Computed density of states near the Fermi level and defect formation energy for a set of point defects in crystals that contain aluminium

Each row of the table corresponds to one of 18 point defects in crystals that contain aluminium and gives its density of states near the Fermi level and defect formation energy. The values were calculated with PBE using Quantum ESPRESSO.

```
crystal,crystal structure,defect,DOS within 0.4 eV of the Fermi level (states/eV per atom),defect formation energy (eV)
CaAl2,cubic Laves,"Ca vacancy, cell of 23 atoms",0.5,1.071
Ti4AlInC2,P-6m2,"Ti vacancy (site 2 of 2), cell of 31 atoms",0.5,5.043
Al2CoNi,Imm2,"Co vacancy (site 3 of 3), cell of 23 atoms",0.5,0.640
Al2Mo,P4/mmm,"Mo vacancy, +0.75% biaxial strain in the (001) plane, cell of 47 atoms",0.5,1.816
Sr5Al9,R-3m,"Sr vacancy (18-fold site), cell of 27 atoms",0.5,1.835
Zr2Al3In3,P-4m2,"Al-on-In antisite (next to 4 Al, 4 In and 4 Zr), cell of 32 atoms",0.5,-0.414
AlIn6,C2/m,"Al vacancy, cell of 34 atoms",0.5,-0.197
Al8CoCuRu2,P4/mmm,"Ru vacancy (next to 8 Al and 2 Co), cell of 23 atoms",0.4,2.457
Nb2AlC,P6_3/mmc,"Nb interstitial, cell of 33 atoms",0.4,3.060
Al2CoCu,P4/mmm,"Al-on-Cu antisite, cell of 32 atoms",0.4,0.906
Al12W,Im-3,"W-on-Al antisite, cell of 26 atoms",0.4,2.001
Al3NiRu,I4mm,"Al vacancy (next to 2 Al, 4 Ni and 4 Ru), cell of 24 atoms",0.4,2.978
HfTaAlC,P-3m1,"Al-on-Ta antisite, cell of 32 atoms",0.3,1.873
SrAl2Si2,P-3m1,"Sr-on-Al antisite, cell of 45 atoms",0.2,1.740
ZrAlB4,Pmmm,"Zr vacancy, cell of 23 atoms",0.2,3.428
VAlC2,P3m1,"Al-on-V antisite (5-fold site), cell of 32 atoms",0.2,0.943
AlGaAsN,R3m,"Al-on-Ga antisite, cell of 28 atoms",0.2,-0.730
AlGaSbP,R3m,"Sb-on-Ga antisite, cell of 28 atoms",0.1,1.407
```

Of all entries, the Ti vacancy in Ti4AlInC2 has the highest defect formation energy, at 5.043 eV, while the Al-on-Ga antisite in AlGaAsN has the lowest defect formation energy, at -0.730 eV. The defect formation energies do not follow the densities of states near the Fermi level in any clear way across this set.

Only neutral defects are included, and their energies are stated for atoms exchanged with the pure elements.